For 7 crystals that contain silicon, the density and volume per atom come from calculations with r2SCAN+D3(BJ) in VASP 6.6.1. The table collects them. The mean atomic mass comes from the formula, not from the calculations.

| crystal | density (g/cm³) | mean atomic mass (u) | volume per atom (Å³) |
|---|---|---|---|
| SiF (R-3m) | 3.41 | 23.5 | 11.4 |
| Si3N4 (P-43m) | 3.41 | 20.0 | 9.8 |
| SiC (wurtzite) | 3.26 | 20.0 | 10.2 |
| Si8HC8 (Pm) | 3.23 | 18.9 | 9.7 |
| SiO2 (P6_422) | 2.45 | 20.0 | 13.6 |
| Si16C (P1) | 2.39 | 27.1 | 18.8 |
| RbSi2 (P4/mmm) | 2.11 | 47.2 | 37.2 |

Crystals with a higher density mostly have a smaller volume per atom. SiF and Si8HC8 break the tendency. With 3.41 g/cm³, SiF has a higher density than Si8HC8, which has 3.23 g/cm³. Yet the volume per atom of SiF, 11.4 Å³, is larger than that of Si8HC8, 9.7 Å³. The volume per atom is larger for SiF than for Si8HC8. Still, SiF is the denser of the two. The reason is the mean atomic mass, which is 23.5 u for SiF and 18.9 u for Si8HC8.